# Work function and density of states near the Fermi level in films with (001) faces

Calculations with LDA in CP2K give the work function and density of states near the Fermi level of the 13 films with (001) faces shown in the table. Before these calculations, the structures were relaxed with PBE.

| crystal | crystal structure | film | work function (eV) | DOS within 0.2 eV of the Fermi level (states/eV per atom) |
|---|---|---|---|---|
| V2Cl(001) | C222 | 11.5 Å | 4.88 | 1.73 |
| AlCo(001) | P2_13 | 9.2 Å | 4.61 | 1.23 |
| MnP(001) | Pnma | 5.9 Å | 5.16 | 0.86 |
| ScZn2(001) | I4_1/amd | 11.8 Å | 3.62 | 0.78 |
| Ni3Sn4(001) | C2/m | 5.1 Å | 4.59 | 0.77 |
| Al12Mo(001) | Im-3 | 3.8 Å | 4.30 | 0.71 |
| VO2(001) | P4_2/mnm | 4.3 Å | 5.32 | 0.41 |
| AlCu(001) | C2/m | 4.3 Å | 4.82 | 0.40 |
| FeB(001) | Pnma | 4.0 Å | 4.90 | 0.38 |
| GaHg(001) | P2_13 | 5.7 Å | 4.61 | 0.38 |
| TiSi2(001) | Cmcm | 9.0 Å | 4.69 | 0.36 |
| MnO(001) | rock salt | 8.9 Å | 2.88 | 0.28 |
| TiC(001) | rock salt | 10.8 Å | 4.99 | 0.16 |

No consistent connection between work function and density of states near the Fermi level appears in the table. The work function of V2Cl(001) (4.88 eV) is close to that of FeB(001) (4.90 eV), while the density of states near the Fermi level is 1.73 states/eV per atom and 0.38 states/eV per atom respectively. The highest density of states near the Fermi level, 1.73 states/eV per atom, belongs to V2Cl(001), the lowest, 0.16 states/eV per atom, to TiC(001).